Using PET-OMat-S as implemented in UPET, we computed the transverse speed of sound, elastic constant C33 and volume per atom of 11 crystals that contain manganese. The table below summarizes these values.

| crystal | transverse speed of sound (km/s) | C33 (GPa) | volume per atom (Å³) |
|---|---|---|---|
| MgMnC2O6 (R-3) | 4.02 | 122 | 10.19 |
| Mn3Ru3AsP2 (P-6) | 3.04 | 238 | 13.61 |
| MnFeNi4Pd2 (P4/mmm) | 2.96 | 227 | 12.45 |
| TiV3Mn8 (P-4m2) | 2.84 | 264 | 12.03 |
| Mn6Co2CN (P4/mmm) | 2.84 | 234 | 10.94 |
| Mn3Co (P4/mmm) | 2.79 | 151 | 11.90 |
| CaMnCo10 (P6/mmm) | 2.70 | 265 | 13.17 |
| KMnO2 (I-42d) | 2.52 | 49 | 15.92 |
| MnFe3Pt4 (I4/mmm) | 2.23 | 253 | 14.21 |
| MnCoPt6 (P4/mmm) | 2.04 | 267 | 14.90 |
| CaMnPb (P4/nmm) | 1.94 | 61 | 26.23 |

The values of the volume per atom span from 10.19 Å³, found for MgMnC2O6, to 26.23 Å³, found for CaMnPb. As a rule, though not without exceptions, a larger volume per atom goes along with a lower transverse speed of sound in this set. An exception is Mn3Ru3AsP2: its volume per atom is larger than that of Mn3Co (13.61 Å³ against 11.90 Å³), yet its transverse speed of sound is higher (3.04 km/s against 2.79 km/s).